## Gap between filled and empty levels and maximum atomic spin moment across point defects in crystals that contain tellurium

For 8 point defects in crystals that contain tellurium I calculated the gap between filled and empty levels and maximum atomic spin moment with mBJ, using VASP. The results are in the table below. Before these calculations, the structures had been relaxed with PBEsol.

```
crystal     crystal structure                                                                defect  gap between filled and empty levels (eV)  max. spin moment of an atom (μB)
Ni3TeO6                    R3                                            Fe-doped, cell of 40 atoms                                     0.000                             3.850
Li2Cr3TeO8               R-3m                                            In-doped, cell of 28 atoms                                     0.707                             2.702
KLiTe                  P4/nmm                       25% Co, +1.5% biaxial strain in the (001) plane                                     0.000                             1.932
Cd3TeO6                P2_1/c                                                               8.33% N                                     2.311                             0.609
Sr2CaTeO6              P2_1/c                                                               8.33% N                                     3.455                             0.588
Li2ZrTeO6                  R3                                   Zr-on-Te antisite, cell of 40 atoms                                     0.000                             0.529
Zn2TeSe                   R3m                                                              14.3% Bi                                     0.410                             0.304
MgCdTe2                  P3m1  Sb-doped, +1.6% biaxial strain in the (0001) plane, cell of 36 atoms                                     0.000                             0.210
```

In this set, gap between filled and empty levels and maximum atomic spin moment do not seem to be related in any clear way.